### Table of formation energy and mean nearest-neighbour distance for crystals that contain magnesium

I calculated the formation energy and mean nearest-neighbour distance of 13 crystals that contain magnesium with MACE-MPA-0, using MACE, and the values are collected in the table below.

\begin{tabular}{lrrr}
\hline
crystal & structure & formation energy (eV/atom) & mean nearest-neighbour distance (Å) \\
\hline
Mg14CdSb & P-6m2 & -0.045 & 3.1519 \\
MgGaNi2 & Heusler & -0.340 & 2.5702 \\
Mg3Hg3Se4S2 & Cm & -0.745 & 2.5610 \\
Mg3Cd3SeS5 & P31m & -1.016 & 2.5161 \\
Mg6ZnS7 & I-4m2 & -1.330 & 2.4488 \\
SrMgH4 & P4/mmm & -0.319 & 2.2427 \\
SrMgHfTiO6 & Pmmm & -3.041 & 2.1356 \\
Mg4ReN4 & P-43m & -0.117 & 2.0667 \\
Mg2ZnCd2O5 & Cm & -1.859 & 2.0369 \\
MgZnO2 & Pmn2\_1 & -2.147 & 1.9887 \\
MgZnAl4O8 & F-43m & -2.956 & 1.9382 \\
MgAl2O4 & Cmcm & -3.021 & 1.9205 \\
BaLi2MgAsPO8 & P3 & -2.487 & 1.8113 \\
\hline
\end{tabular}

I see a general trend: a higher formation energy usually comes with a larger mean nearest-neighbour distance. Mg4ReN4 and Mg3Cd3SeS5 don't fit the trend. Although Mg4ReN4 has the higher formation energy (-0.117 eV/atom versus -1.016 eV/atom), its mean nearest-neighbour distance is smaller: 2.0667 Å against 2.5161 Å.

The spread in formation energy is set by Mg14CdSb, at -0.045 eV/atom, and SrMgHfTiO6, at -3.041 eV/atom. I averaged the formation energy separately: -2.585 eV/atom for the 6 crystals that contain oxygen, and -0.559 eV/atom for the rest.

Whether all these crystals can be made is not something these calculations reveal, and some of them exist only on paper.